A survey of crystals of space group P3m1 by calculated mean nearest-neighbour distance, density, Young's modulus and transverse speed of sound

In what follows, 10 crystals of space group P3m1 are compared by their mean nearest-neighbour distance, density, Young's modulus and transverse speed of sound, all calculated with PET-OMAD-S in UPET.

```
crystal      mean nearest-neighbour distance (Å)  density (g/cm³)  Young's modulus (GPa)  transverse speed of sound (km/s)
InCuAu2                                     2.71           14.011                     62                             1.256
ZnCd2Te3                                    2.72            5.796                     45                             1.702
NaAgCl2                                     2.75            3.974                     32                             1.746
Hf2Si4Ge3C3                                 2.12            5.815                     84                             2.292
Ga3Sb2As                                    2.55            5.497                     74                             2.311
AlIn5N6                                     2.09            6.461                    141                             2.865
ZrGeC2                                      2.03            5.517                    132                             2.970
HfMoAsC                                     2.33           10.651                    259                             3.088
Ga5BP2N4                                    1.92            5.201                    201                             3.904
Al3PN2                                      1.97            2.924                    178                             4.877
```

At the top of the range in Young's modulus stands HfMoAsC with 259 GPa, while NaAgCl2, with 32 GPa, sits at the bottom. A higher transverse speed of sound is, for the most part, accompanied by a higher Young's modulus. Against this tendency, NaAgCl2 has a higher transverse speed of sound than InCuAu2 (1.746 km/s against 1.256 km/s) but a lower Young's modulus (32 GPa against 62 GPa). Whether every one of these crystals can be made is not something these calculations reveal, and some exist only on paper.